**Calculated band gaps of crystals of four elements**

For 7 crystals of four elements, the band gaps given here were calculated with r2SCANh, using VASP. The crystal structures had been relaxed with PBE+D3(BJ) before these calculations. Unlike the other columns, the mean atomic mass comes from the formula alone and not from the calculations.

| crystal | structure | band gap (eV) | mean atomic mass (u) |
|---|---|---|---|
| AlBPN | P-6m2 | 0.640 | 21 |
| PtSn3Se3S5 | Pm | 1.179 | 79 |
| GeSn3Se3S5 | Pm | 1.234 | 69 |
| YTaBr7Cl | P1 | 2.325 | 86 |
| YTaBr7F | P1 | 2.473 | 85 |
| TiMoN2F4 | Amm2 | 2.575 | 31 |
| ZrHfBr2N2 | Pmm2 | 3.019 | 76 |

No clear connection between the band gap and the mean atomic mass can be seen among these crystals. Among the 3 crystals that contain bromine, the band gap averages 2.606 eV, while the others average 1.407 eV. The band gap is largest for ZrHfBr2N2 and smallest for AlBPN, with values of 3.019 eV and 0.640 eV.